**Films that contain titanium and their density of states near the Fermi level, work function, surface energy and mean nearest-neighbour distance**

This table covers density of states near the Fermi level, work function, surface energy and mean nearest-neighbour distance for 9 films that contain titanium. The numbers come from calculations. They were run in VASP with PBEsol.

| crystal | crystal structure | film | DOS within 0.2 eV of the Fermi level (states/eV per atom) | work function (eV) | surface energy (J/m²) | mean nearest-neighbour distance (Å) |
|---|---|---|---|---|---|---|
| TiNbSi4(100) | Pmma | 3.6 Å | 0.712 | 4.43 | 1.889 | 2.45 |
| HfTiSi2(100) | Pmn2_1 | 3.7 Å | 0.726 | 4.21 | 2.186 | 2.51 |
| TiAlCoCu(110) | P4mm | 9.9 Å | 0.789 | 4.33 | 1.877 | 2.44 |
| Ti5NbN6(100) | C2/m | 12.7 Å | 0.412 | 3.13 | 1.518 | 2.07 |
| Ti4CN(100) | I-4m2 | 4.2 Å | 0.803 | 3.61 | 2.051 | 2.06 |
| TiSb2(101) | I4/mcm | 4.3 Å | 0.941 | 4.53 | 1.091 | 2.77 |
| Ti2CuAu(110) | P4mm | 6.8 Å | 1.051 | 4.44 | 1.879 | 2.60 |
| TiTaC2(10-10) | R-3m | 3.6 Å | 0.375 | 3.72 | 3.256 | 2.05 |
| Ti2WMoC4(010) | C2/m | 7.6 Å | 0.537 | 4.20 | 3.380 | 2.08 |

The top value of the mean nearest-neighbour distance belongs to TiSb2(101): 2.77 Å. The bottom value belongs to TiTaC2(10-10): 2.05 Å. A larger work function mostly goes with a larger mean nearest-neighbour distance. The link is not strict. An exception is TiTaC2(10-10) compared with Ti5NbN6(100). Its work function is larger: 3.72 eV versus 3.13 eV. Its mean nearest-neighbour distance is smaller: 2.05 Å versus 2.07 Å.